# Crystals that contain sodium: band gap and mean nearest-neighbour distance

Using SCAN in VASP, I worked out the band gap and mean nearest-neighbour distance for 9 crystals that contain sodium, and these calculated values make up the table below.

| crystal | structure | band gap (eV) | mean nearest-neighbour distance (Å) |
|---|---|---|---|
| K3NaTe2 | P-4m2 | 2.473 | 3.428 |
| NaMg14Ta | P-6m2 | 0.000 | 3.058 |
| NaLi2Sb | Heusler | 1.128 | 2.945 |
| NaCdCuTe2 | P-4m2 | 0.556 | 2.828 |
| NaMgCuTe2 | P-4m2 | 1.434 | 2.817 |
| Na2O | antifluorite | 2.634 | 2.375 |
| NaNbO3 | P4mm | 2.087 | 2.039 |
| NaTaO3 | R3c | 3.614 | 2.003 |
| NaPCO | R3m | 2.756 | 1.638 |

The mean nearest-neighbour distance is largest for K3NaTe2, at 3.428 Å, and smallest for NaPCO, at 1.638 Å. The data suggest that the mean nearest-neighbour distance tends to decrease as the band gap increases, even if not every crystal follows this. K3NaTe2 goes against this. Its band gap is larger than that of NaCdCuTe2 (2.473 eV against 0.556 eV), yet its mean nearest-neighbour distance is larger (3.428 Å against 2.828 Å).